Below are the electron affinity, band gap and ionisation energy of 7 films that contain nitrogen. They were calculated with r2SCAN+D3(BJ)-ATM. The program was the unnamed code.

```
crystal         crystal structure                    film  electron affinity (eV)  band gap (eV)  ionisation energy (eV)
AlGa4InN6(010)                 Cm                   9.8 Å                     4.1          2.119                    6.23
ZnAlNO(100)                Pca2_1                   8.2 Å                     3.5          2.246                    5.71
YSc4AlN6(110)                   –  9 Å, Al at the surface                     3.4          0.677                    4.10
MgGeN2(100)                Pna2_1                  13.8 Å                     3.2          1.824                    5.00
TaNO(010)                  P2_1/c                  10.1 Å                     2.3          0.916                    3.17
ScAlN2(110)                P4/mmm                   6.4 Å                     1.9          1.731                    3.67
Ca2NCl(11-20)                R-3m                   7.2 Å                     1.4          1.543                    2.92
```

Among these crystals, the electron affinity is largest for AlGa4InN6(010) (4.1 eV). It is smallest for Ca2NCl(11-20) (1.4 eV). The table shows a tendency. The ionisation energy mostly grows with the electron affinity.

YSc4AlN6(110) and MgGeN2(100) go against this tendency. The electron affinity of YSc4AlN6(110) is larger, at 3.4 eV against 3.2 eV. Yet its ionisation energy is lower, at 4.10 eV against 5.00 eV. 4 crystals in the table contain aluminium. Their mean electron affinity is 3.2 eV. The mean for the other crystals is 2.3 eV.